Work function and density of states near the Fermi level of films with (010) faces

Below are 11 films with (010) faces. Their work function and density of states near the Fermi level come from calculations with optB88-vdW in CP2K. The structures used here come from an earlier relaxation with PBE.

<table>
<tr><th>crystal</th><th>crystal structure</th><th>film</th><th>work function (eV)</th><th>DOS within 0.2 eV of the Fermi level (states/eV per atom)</th></tr>
<tr><td>Ti5Nb(010)</td><td>Cm</td><td>7.1 Å</td><td>3.521</td><td>1.450</td></tr>
<tr><td>TiW(010)</td><td>Cmmm</td><td>11.4 Å</td><td>4.758</td><td>1.445</td></tr>
<tr><td>ZrTiSi2(010)</td><td>Pmc2_1</td><td>15.5 Å</td><td>4.043</td><td>0.630</td></tr>
<tr><td>TaNbAl6(010)</td><td>C2/m</td><td>7.7 Å</td><td>4.629</td><td>0.599</td></tr>
<tr><td>NiIrSi2(010)</td><td>Pmn2_1</td><td>10.5 Å</td><td>5.177</td><td>0.592</td></tr>
<tr><td>WMoC(010)</td><td>Pna2_1</td><td>12.2 Å</td><td>4.376</td><td>0.582</td></tr>
<tr><td>HfPtSi2(010)</td><td>Pmc2_1</td><td>13.6 Å</td><td>3.680</td><td>0.571</td></tr>
<tr><td>TiGe2(010)</td><td>Fddd</td><td>10.8 Å</td><td>4.675</td><td>0.523</td></tr>
<tr><td>TiTaAl4(010)</td><td>Amm2</td><td>7.9 Å</td><td>4.583</td><td>0.523</td></tr>
<tr><td>HfTiSi2(010)</td><td>P2_1/m</td><td>5.6 Å</td><td>4.136</td><td>0.497</td></tr>
<tr><td>CaLaCu4Ge4(010)</td><td>C2/m</td><td>8.4 Å</td><td>4.048</td><td>0.441</td></tr>
</table>

Of all the crystals, Ti5Nb(010) has the highest density of states near the Fermi level (1.450 states/eV per atom). CaLaCu4Ge4(010) has the lowest density of states near the Fermi level (0.441 states/eV per atom). In this table, the density of states near the Fermi level and the work function do not seem to be related. A similar density of states near the Fermi level does not mean a similar work function. Ti5Nb(010) and TiW(010) have 1.450 states/eV per atom and 1.445 states/eV per atom for density of states near the Fermi level. For work function they have 3.521 eV and 4.758 eV.